### Calculated band gaps for crystals of space group P3m1 that contain nitrogen

For 15 crystals of space group P3m1 that contain nitrogen, I give the band gaps below. These are calculated values, obtained with revTPSS as implemented in VASP. All calculations start from structures relaxed with PBE. The mean atomic mass is not a calculated result. It follows directly from the formula.

| crystal | mean atomic mass (u) | band gap (eV) |
|---|---|---|
| Al2GaBN4 | 23.8 | 3.244 |
| AlGaBN3 | 24.9 | 3.083 |
| GaAl3N4 | 25.8 | 3.021 |
| ScAlBN3 | 20.8 | 2.178 |
| Ga3AlN4 | 36.5 | 2.015 |
| YAl2BN4 | 26.2 | 1.833 |
| YAlBN3 | 28.1 | 1.410 |
| AlInBN3 | 32.4 | 0.790 |
| InAlN2 | 42.5 | 0.185 |
| Hf3W3CN5 | 97.4 | 0.000 |
| WMoN2 | 77.0 | 0.000 |
| Hf3Mo3CN5 | 75.4 | 0.000 |
| W3Mo5N8 | 71.5 | 0.000 |
| MgSnN2 | 42.8 | 0.000 |
| B3Sb2N | 48.3 | 0.000 |

For the 4 entries that contain gallium, the mean band gap comes to 2.841 eV. For the others it is 0.581 eV. The band gap and the mean atomic mass tend to move in opposite directions in this table. AlGaBN3 and ScAlBN3 do not fit the tendency. With 3.083 eV against 2.178 eV, AlGaBN3 has the larger band gap, while its mean atomic mass of 24.9 u is higher than the 20.8 u of ScAlBN3.

These calculations do not show whether every one of these crystals can be made, and some exist only on paper.